### Data memo: transverse speed of sound, elastic constant C33 and elastic constant C13 of crystals of space group R-3m

Below are calculated values of transverse speed of sound, elastic constant C33 and elastic constant C13 for 7 crystals of space group R-3m. All calculations used SevenNet-l3i5 in SevenNet.

| crystal | transverse speed of sound (km/s) | C33 (GPa) | C13 (GPa) |
|---|---|---|---|
| Hf2Cr3CN4 | 3.23 | 427.84 | 200.32 |
| Zr4HfO10 | 3.74 | 318.77 | 194.61 |
| Sc3AlCd2O8 | 3.39 | 219.11 | 88.37 |
| Mg3ZnSi4N8 | 5.26 | 448.60 | 65.22 |
| NaAlO2 | 5.00 | 274.64 | 47.10 |
| AlAgTe2 | 1.14 | 73.98 | 35.91 |
| LiAlTe2 | 1.92 | 61.35 | 20.42 |

Of all entries, Mg3ZnSi4N8 has the highest transverse speed of sound (5.26 km/s). The lowest belongs to AlAgTe2 (1.14 km/s). Crystals with a higher transverse speed of sound mostly have a higher elastic constant C33 as well. Compare NaAlO2 and Hf2Cr3CN4. The transverse speed of sound is 5.00 km/s for NaAlO2 and 3.23 km/s for Hf2Cr3CN4, and the elastic constant C33 is 274.64 GPa for NaAlO2 and 427.84 GPa for Hf2Cr3CN4. The crystal with the higher transverse speed of sound thus has the lower elastic constant C33, against the tendency. The calculations do not address whether these crystals can all be made. Some have not been made.